### Calculated density of states near the Fermi level, change in volume per atom and distance to the site's neighbours for point defects in crystals that contain tin

What follows is a table of 10 point defects in crystals that contain tin, each given with its density of states near the Fermi level, change in volume per atom and distance to the site's neighbours. None of these figures was measured: they come from calculations with r2SCAN, carried out in VASP.

| crystal | crystal structure | defect | DOS within 0.4 eV of the Fermi level (states/eV per atom) | change in volume (%) | mean distance to neighbours (Å) |
|---|---|---|---|---|---|
| Nb3Sn | Pm-3n | Sb-doped, cell of 32 atoms | 1.1 | -0.165 | 2.95 |
| RuSn2 | I4/mcm | Pd-doped, cell of 24 atoms | 0.5 | 0.648 | 2.85 |
| CoSn2 | I4/mcm | 6.25% Sb | 0.5 | 0.128 | 3.14 |
| PtSn2 | fluorite | Sb-doped, cell of 24 atoms | 0.4 | 0.286 | 2.83 |
| Hf2SnC | P6_3/mmc | Sb-doped, cell of 32 atoms | 0.3 | -0.011 | 3.19 |
| Cs4Au7Sn2 | R-3m | In-doped, cell of 26 atoms | 0.2 | 0.310 | 2.75 |
| Ge4Sn | Imm2 | 12.5% As | 0.2 | 1.702 | 2.48 |
| Ge4SnC | P3m1 | Ga-doped, cell of 24 atoms | 0.1 | -2.812 | 2.40 |
| Si4GeSn3 | P3m1 | 8.33% In | 0.1 | -0.115 | 2.56 |
| Si5Sn | P3m1 | B-doped, cell of 36 atoms | 0.1 | -2.472 | 2.24 |

A mean density of states near the Fermi level of 0.1 states/eV per atom is found for the 3 entries that contain germanium, compared with 0.4 states/eV per atom for the rest. There is a general tendency for the density of states near the Fermi level to be higher where the distance to the site's neighbours is larger. The tendency does not hold everywhere. For Sb-doped Hf2SnC, the distance to the site's neighbours is 3.19 Å, above the 2.85 Å of Pd-doped RuSn2, but the density of states near the Fermi level of Sb-doped Hf2SnC, 0.3 states/eV per atom, is lower than that of Pd-doped RuSn2, 0.5 states/eV per atom.